Here we look at 9 films with (010) faces. Their surface energy and mean nearest-neighbour distance were calculated with PET-OMAD-S in UPET and are given in the table.

```
crystal         crystal structure   film  surface energy (J/m²)  mean nearest-neighbour distance (Å)
VMo3(010)                    Cmmm  6.6 Å                  3.011                                2.610
Sc2AlInN4(010)               C2/m  7.9 Å                  2.286                                2.051
TiSi(010)                    Pnma  7.3 Å                  2.147                                2.450
HfTi3N2(010)                 Amm2  3.5 Å                  2.146                                2.049
TiSiGe(010)                  Fdd2  6.5 Å                  1.873                                2.549
AgAu2Pt3(010)                Amm2  8.3 Å                  1.643                                2.656
ZrHfNbN3(010)                Imm2  9.0 Å                  1.342                                2.175
Cu2AgSn(010)               P2_1/m  6.5 Å                  0.915                                2.630
PdSe2(010)                   Pa-3  9.4 Å                  0.313                                2.450
```

In this table the mean nearest-neighbour distance and the surface energy are not related in any clear way.